We ran LDA calculations in VASP for 12 crystals that contain selenium, and the table gives their longitudinal speed of sound and transverse speed of sound.

```
crystal     structure  longitudinal speed of sound (km/s)  transverse speed of sound (km/s)
Y4SeS3          Pm-3m                                5.58                              2.92
MgZn3Se4        Pm-3m                                4.76                              2.58
ZnGa2Se2S2       Cmm2                                4.58                              2.60
LaSe        rock salt                                4.41                              2.31
Zn2HgSeS2          Cm                                4.26                              2.11
Mg2HgSeS2          Cm                                4.24                              1.92
Pb3TeSeS         P3m1                                3.41                              1.93
CdPbTeSe          R3m                                3.37                              1.70
AlTlSe2        I4/mcm                                3.11                              1.69
CsKCdSe2        P-4m2                                3.08                              1.43
GaTlSe2        I4/mcm                                2.93                              1.59
InTlSe2        I4/mcm                                2.76                              1.49
```

In most pairs, the crystal with the higher transverse speed of sound also has the higher longitudinal speed of sound. An exception appears with ZnGa2Se2S2 (transverse speed of sound 2.60 km/s, longitudinal speed of sound 4.58 km/s) and MgZn3Se4 (transverse speed of sound 2.58 km/s, longitudinal speed of sound 4.76 km/s): the crystal with the higher transverse speed of sound, ZnGa2Se2S2, has the lower longitudinal speed of sound. Replacing one element by its heavier group neighbours, as in AlTlSe2 3.11 km/s, GaTlSe2 2.93 km/s, InTlSe2 2.76 km/s, decreases the longitudinal speed of sound each time.